# Work function, surface energy and mean nearest-neighbour distance calculated for films with (010) faces

This memo collects calculated work function, surface energy and mean nearest-neighbour distance for 9 films with (010) faces. The calculations were run with PBE in the unnamed code.

```
crystal,crystal structure,film,work function (eV),surface energy (J/m²),mean nearest-neighbour distance (Å)
TiNbGe4(010),Amm2,7.4 Å,4.5,1.28,2.600
NiGe(010),Pnma,8.7 Å,4.6,1.43,2.338
WMo(010),Cmmm,9.0 Å,4.7,3.03,2.679
Ni2AgAu(010),C2/m,8.3 Å,4.5,1.17,2.548
TaW(010),Cmmm,6.9 Å,4.8,2.82,2.758
Al3Ga2(010),C2/m,5.9 Å,4.2,0.69,2.821
Ga3AlN4(010),C2/m,4.5 Å,4.7,2.21,2.043
Ti3WCN(010),Imm2,6.4 Å,3.6,1.97,2.046
InSn(010),Cmme,6.9 Å,3.9,0.37,3.256
```

- The surface energy and the work function mostly move in the same direction. A crystal with a higher surface energy usually also has a larger work function.
- Comparing Ti3WCN(010) with Ni2AgAu(010) shows an exception. The surface energy of Ti3WCN(010) is higher (1.97 J/m² against 1.17 J/m²), while its work function is smaller (3.6 eV against 4.5 eV).
- At the upper end of the work function values is TaW(010), with 4.8 eV. At the lower end is Ti3WCN(010), with 3.6 eV.